### Ionisation energy, electron affinity, band gap and surface energy of films that contain oxygen

Calculations with PBE in CP2K were performed for 9 films that contain oxygen, and the resulting ionisation energy, electron affinity, band gap and surface energy are collected in the table below.

| crystal | crystal structure | film | ionisation energy (eV) | electron affinity (eV) | band gap (eV) | surface energy (J/m²) |
|---|---|---|---|---|---|---|
| Li2TaNbO6(11-20) | R-3 | 7.8 Å | 7.050 | 4.3 | 2.7 | 1.1 |
| ZrHf2TiO8(010) | Cmm2 | 10.2 Å | 6.960 | 5.5 | 1.5 | 1.0 |
| YNbO4(100) | P2_1 | 15.6 Å | 6.848 | 4.1 | 2.7 | 0.9 |
| TaNbO5(100) | Pmn2_1 | 7.7 Å | 6.513 | 4.0 | 2.5 | 0.6 |
| LaTaO4(100) | I-4m2 | 4.0 Å | 6.492 | 2.5 | 4.0 | 0.4 |
| SrCaTi2O6(100) | I-42m | 10.9 Å | 6.301 | 3.7 | 2.6 | 0.9 |
| La2O3(0001) | P-3m1 | 12.1 Å | 5.562 | 1.5 | 4.0 | 0.7 |
| Ba2TaBiO6(010) | C2/m | 9.1 Å | 4.584 | 3.6 | 1.0 | 0.9 |
| KNa2AuO2(001) | Pnnm | 4.0 Å | 2.190 | 0.8 | 1.4 | 0.4 |

Crystals with a larger electron affinity mostly have a higher ionisation energy as well. An exception is found in ZrHf2TiO8(010) and Li2TaNbO6(11-20): ZrHf2TiO8(010) has the larger electron affinity of the two (5.5 eV against 4.3 eV), yet its ionisation energy is lower than that of Li2TaNbO6(11-20) (6.960 eV against 7.050 eV).